We calculate the mean nearest-neighbour distance and formation energy of 9 crystals of space group Pm with PET-OMat-S in UPET, and the following table reports the results.

| crystal | mean nearest-neighbour distance (Å) | formation energy (eV/atom) |
|---|---|---|
| GaIn5Sb6 | 2.8135 | -0.1098 |
| ZrSiGe4Sn2 | 2.5718 | 0.1782 |
| HfTa3Si4 | 2.5377 | -0.5326 |
| Pt7IrSi6Ge2 | 2.4373 | -0.6214 |
| VCoPt2Si4 | 2.4047 | -0.4977 |
| CoPd3Si4 | 2.3757 | -0.5126 |
| Zr3Hf3C2N4 | 2.2805 | -1.5727 |
| Sc3B5P8 | 2.0614 | -0.4012 |
| AlAuRu3B7 | 1.9744 | -0.0120 |

The formation energy spans a range from -1.5727 eV/atom for Zr3Hf3C2N4 to 0.1782 eV/atom for ZrSiGe4Sn2. Across the table, the formation energy and the mean nearest-neighbour distance vary without a recognizable pattern.